For 14 crystals that contain ruthenium, densities of states near the Fermi level were computed. The method was LDA, and the program was GPAW. The table shows the results. The structures used here come from a relaxation with PBE. That step came first. No calculation is needed for the mean atomic mass. The formula gives it.

<table>
<tr><th>crystal</th><th>structure</th><th>DOS within 0.2 eV of the Fermi level (states/eV per atom)</th><th>mean atomic mass (u)</th></tr>
<tr><td>RuH3</td><td>R-3c</td><td>0.54</td><td>26.02</td></tr>
<tr><td>Co2RuSi6</td><td>P-3m1</td><td>0.38</td><td>43.05</td></tr>
<tr><td>LiLaRu2O6</td><td>P4/mmm</td><td>0.74</td><td>44.40</td></tr>
<tr><td>RuMoS5</td><td>I4mm</td><td>1.01</td><td>51.05</td></tr>
<tr><td>TaRuO4</td><td>Cmmm</td><td>0.65</td><td>57.67</td></tr>
<tr><td>SrRu2PbO6</td><td>Imm2</td><td>0.76</td><td>59.30</td></tr>
<tr><td>TaRuC2</td><td>P4/mmm</td><td>0.81</td><td>76.51</td></tr>
<tr><td>Ru2Ge3</td><td>I4/mmm</td><td>0.91</td><td>84.01</td></tr>
<tr><td>RuMo</td><td>WC type</td><td>0.93</td><td>98.51</td></tr>
<tr><td>Ru2Mo</td><td>C2/c</td><td>0.87</td><td>99.36</td></tr>
<tr><td>RhRu2</td><td>C2/c</td><td>0.93</td><td>101.68</td></tr>
<tr><td>RhRu</td><td>C2/m</td><td>1.18</td><td>101.99</td></tr>
<tr><td>Co3Ir2Ru</td><td>P3m1</td><td>1.10</td><td>110.38</td></tr>
<tr><td>PtRu2</td><td>C2/c</td><td>1.06</td><td>132.41</td></tr>
</table>

Crystals with a higher density of states near the Fermi level mostly have a higher mean atomic mass as well. RuMoS5 does not follow this. Its density of states near the Fermi level is higher than that of Ru2Mo, 1.01 states/eV per atom against 0.87 states/eV per atom. Yet its mean atomic mass is lower: 51.05 u against 99.36 u.